Computed density of states near the Fermi level and degree of spin polarisation near the Fermi level of crystals that contain nickel

The values of density of states near the Fermi level and degree of spin polarisation near the Fermi level below were calculated, not measured. They cover 15 crystals that contain nickel and were obtained with LDA in FLEUR. The geometries used here were relaxed with r2SCAN first.

```
crystal            DOS within 0.2 eV of the Fermi level (states/eV per atom)  degree of spin polarisation (%)
MnFeNiPd (P4mm)                                                          0.9                             55.7
Co2NiPt (Pmmm)                                                           1.2                             68.6
NiRuGe (P4/nmm)                                                          1.4                              9.1
Al5CoNi3Cu (P4mm)                                                        0.5                              1.4
FeNiPt2 (P4/mmm)                                                         1.0                             55.5
Fe7Ni2 (P-31m)                                                           1.3                             21.8
CoNiSe2 (R-3m)                                                           1.0                             53.0
Fe2NiPt (Pmmm)                                                           0.7                             39.3
FeNiPt2 (P3m1)                                                           1.0                             32.1
Al2Ni2Cu3Pt3 (Pm)                                                        0.8                             23.2
FeCoNiPt (P4mm)                                                          1.1                             68.7
Co7Ni2 (P-31m)                                                           1.1                             68.4
LaNi5 (P6/mmm)                                                           1.2                             10.5
Co2Ni (Cm)                                                               1.0                             67.4
CoNiPt2 (P3m1)                                                           1.2                             65.0
```

The degree of spin polarisation near the Fermi level ranges from 1.4 % for Al5CoNi3Cu to 68.7 % for FeCoNiPt. Between the degree of spin polarisation near the Fermi level and the density of states near the Fermi level, this table shows no clear connection.